### Overview of crystals that contain oxygen with calculated density and effective hole mass

The table lists the density and effective hole mass of 13 crystals that contain oxygen, calculated with PW91 in SIESTA.

| crystal | structure | density (g/cm³) | hole mass (mₑ) |
|---|---|---|---|
| Pb2SO5 | C2/m | 6.62 | 2.12 |
| TiRuO3 | R3c | 6.27 | 0.90 |
| AlInO3 | R-3c | 6.10 | 2.10 |
| BaZrAl2O6 | P4/mmm | 5.83 | 2.03 |
| MgZn3Cd2O6 | Cm | 5.47 | 0.44 |
| SrZrAl2O6 | P4/mmm | 5.30 | 0.79 |
| ScInO3 | C2/m | 5.26 | 2.72 |
| Sc2AlInO6 | R3 | 4.79 | 1.82 |
| Mg3CdO4 | P3m1 | 3.83 | 1.12 |
| VAlO4 | I-4m2 | 3.77 | 1.94 |
| Si2GeSnO8 | C2 | 3.50 | 3.16 |
| Si2GeSnO8 | P1 | 3.49 | 3.09 |
| Na3BrO | Pm-3m | 2.77 | 1.51 |

We find no clear link between the effective hole mass and the density in this set. The density ranges from 2.77 g/cm³ for Na3BrO to 6.62 g/cm³ for Pb2SO5.

PW91 usually gives volumes slightly larger than measured, and so densities slightly too low.